### Calculated mean nearest-neighbour distance and surface energy for a set of films with (010) faces

The following table summarizes calculated mean nearest-neighbour distance and surface energy for 17 films with (010) faces. The calculations employed SevenNet-0 as implemented in SevenNet.

| crystal | crystal structure | film | mean nearest-neighbour distance (Å) | surface energy (J/m²) |
|---|---|---|---|---|
| CoNiSiGe(010) | P2_1/m | 8.1 Å | 2.278 | 1.397 |
| Ta2O5(010) | Cmmm | 13.1 Å | 1.943 | 0.611 |
| TaW(010) | Cmmm | 9.3 Å | 2.714 | 2.671 |
| MgZnO2(010) | C2/m | 7.5 Å | 2.057 | 1.793 |
| Al2InBi2As(010) | Cm | 6.7 Å | 2.591 | 0.321 |
| GaInN2(010) | Pmc2_1 | 17.5 Å | 2.008 | 1.201 |
| TaWSi4(010) | Cmmm | 4.0 Å | 2.584 | 1.407 |
| Fe4Ni(010) | Fmmm | 4.0 Å | 2.323 | 1.497 |
| Zn3HgS4(010) | Cm | 9.6 Å | 2.348 | 0.299 |
| BaCuF4(010) | Cmc2_1 | 14.3 Å | 2.120 | 0.275 |
| IrRuO4(010) | Cmmm | 6.3 Å | 1.927 | 0.951 |
| Sc2InN3(010) | Immm | 9.1 Å | 2.226 | 0.870 |
| HfO2(010) | P2_1/c | 7.8 Å | 2.016 | 2.306 |
| SiO2(010) | Pna2_1 | 7.1 Å | 1.589 | 1.891 |
| VW3Si8(010) | Immm | 3.9 Å | 2.600 | 1.483 |
| W2Si3Ge(010) | Cmmm | 11.9 Å | 2.597 | 0.787 |
| VW(010) | Cmmm | 6.6 Å | 2.632 | 4.131 |

The surface energy and the mean nearest-neighbour distance do not appear to be correlated in any systematic way for these crystals. Among the crystals considered, TaW(010) has the largest mean nearest-neighbour distance (2.714 Å), while SiO2(010) has the smallest (1.589 Å).